# Crystals that contain platinum: formation energy, density and mean nearest-neighbour distance

This report covers 16 crystals that contain platinum. Their formation energy, density and mean nearest-neighbour distance were obtained from PBE calculations carried out with VASP.

| crystal | formation energy (eV/atom) | density (g/cm³) | mean nearest-neighbour distance (Å) |
|---|---|---|---|
| In2Pt10TeC (Pmmm) | 0.014 | 16.494 | 2.5274 |
| Pt2Ge (P-62m) | -0.342 | 16.165 | 2.5106 |
| FePtB2 (Amm2) | -0.105 | 11.939 | 2.0268 |
| PdPtGe2 (P2_1/c) | -0.462 | 11.070 | 2.5159 |
| Al4NiPtIrRu (Pmmm) | -0.833 | 10.102 | 2.5594 |
| CdPtC2 (P4/nmm) | 0.880 | 9.933 | 1.7746 |
| Li2Pt4BiAsO8 (P4mm) | -1.008 | 9.484 | 2.0098 |
| Mn6Ni5Pt (P2/m) | -0.091 | 8.745 | 2.5303 |
| CoPt3Si8 (R-3m) | -0.445 | 7.799 | 2.4111 |
| Ti4Ni2PdPtSi4 (Pm) | -0.886 | 7.096 | 2.4353 |
| Sr2PtSeO6 (I4/m) | -1.501 | 6.986 | 2.1279 |
| PtGeSb2TeSe4 (Cm) | -0.132 | 6.648 | 2.6044 |
| CoPtRuMoSi8 (P2/m) | -0.249 | 6.206 | 2.3854 |
| Li2Pd2PtSN8 (C2/m) | 0.759 | 6.148 | 1.8963 |
| Na4PdPtAs4 (C2/m) | -0.437 | 4.947 | 2.7347 |
| Rb2PtBr3Cl3 (R3m) | -1.192 | 4.077 | 2.7020 |

In the mean nearest-neighbour distance column the two ends are Na4PdPtAs4 and CdPtC2: Na4PdPtAs4 has the largest mean nearest-neighbour distance with 2.7347 Å, and CdPtC2 the smallest mean nearest-neighbour distance with 1.7746 Å. The formation energy does not follow the mean nearest-neighbour distance in any clear way across these crystals.